## Log entry: elastic constant C13 and mean nearest-neighbour distance of crystals of space group P4mm

Table of elastic constant C13 and mean nearest-neighbour distance for 9 crystals of space group P4mm. The calculations were done in SevenNet with SevenNet-l3i5.

| crystal | C13 (GPa) | mean nearest-neighbour distance (Å) |
|---|---|---|
| CaTaNO2 | 85.9 | 2.05 |
| SrTaNO2 | 95.3 | 2.12 |
| CsNbO3 | 36.3 | 2.15 |
| TiPbSeO2 | 56.2 | 2.18 |
| CoNi3Pt2Si6 | 141.6 | 2.38 |
| Mn3GaCo3Sn | 181.5 | 2.44 |
| Pd3IrSi4 | 162.1 | 2.47 |
| CrInFeCu | 124.7 | 2.55 |
| TiAlCoPt | 205.2 | 2.57 |

There is a general tendency for a higher elastic constant C13 to come with a larger mean nearest-neighbour distance. CaTaNO2 and CsNbO3 don't fit this. The elastic constant C13 of CaTaNO2 is higher (85.9 GPa vs. 36.3 GPa), but its mean nearest-neighbour distance of 2.05 Å is smaller than the 2.15 Å of CsNbO3. TiAlCoPt comes out with the largest mean nearest-neighbour distance, 2.57 Å. The smallest mean nearest-neighbour distance belongs to CaTaNO2, at 2.05 Å.